### Computed outward shift of the neighbours, gap between filled and empty levels and defect formation energy of point defects in crystals that contain silicon

Collected below are the outward shift of the neighbours, gap between filled and empty levels and defect formation energy of 12 point defects in crystals that contain silicon, obtained from r2SCAN calculations carried out with VASP.

\begin{tabular}{lrrrrr}
\hline
crystal & crystal structure & defect & mean outward shift of neighbours (Å) & gap between filled and empty levels (eV) & defect formation energy (eV) \\
\hline
Ga2Si2O7 & C2/m & Si-on-Ga antisite, cell of 33 atoms & -0.245 & 0.00 & 0.7 \\
Si7Ge2C3 & Cm & C vacancy (site 2 of 3), cell of 35 atoms & -0.081 & 0.00 & 0.8 \\
Si10GeSn & Cm & Si vacancy (site 2 of 10), cell of 35 atoms & -0.418 & 0.00 & 1.9 \\
SiGe7Sn4 & P3m1 & Sn vacancy (site 2 of 4), cell of 35 atoms & -0.556 & 0.00 & 2.4 \\
SiGe3 & P-6m2 & Ge vacancy (site 3 of 3), cell of 31 atoms & -0.127 & 0.00 & 2.5 \\
ZrPtSi & Pnma & Pt-on-Zr antisite, cell of 24 atoms & -0.013 & 0.00 & 2.8 \\
SiGe & P6\_3mc & Ge vacancy (site 2 of 2), cell of 31 atoms & -0.133 & 0.00 & 2.8 \\
SiGe5 & P-3m1 & Si vacancy, cell of 35 atoms & -0.217 & 0.00 & 3.0 \\
Si & diamond & Si vacancy, cell of 53 atoms & -0.083 & 0.00 & 3.5 \\
SiC & P6\_3mc & C vacancy (site 1 of 3), cell of 47 atoms & 0.048 & 0.30 & 4.1 \\
Si5GeN8 & Pm & Si-on-N antisite (site 8 of 8), cell of 28 atoms & 0.263 & 0.95 & 9.1 \\
ZnSiO3 & R32 & Si vacancy, cell of 39 atoms & 0.261 & 0.00 & 11.9 \\
\hline
\end{tabular}

Where the defect formation energy is higher, the outward shift of the neighbours is usually larger too. The tendency is not without exceptions. Thus the Si vacancy in SiGe5 has a higher defect formation energy than the C vacancy in Si7Ge2C3 (3.0 eV against 0.8 eV), yet its outward shift of the neighbours is smaller: -0.217 Å compared with -0.081 Å. At the upper end of the outward shift of the neighbours values stands the Si-on-N antisite in Si5GeN8 with 0.263 Å. The lower end is held by the Sn vacancy in SiGe7Sn4, with -0.556 Å.

The defects are neutral, and their energies refer to atoms exchanged with the pure elements.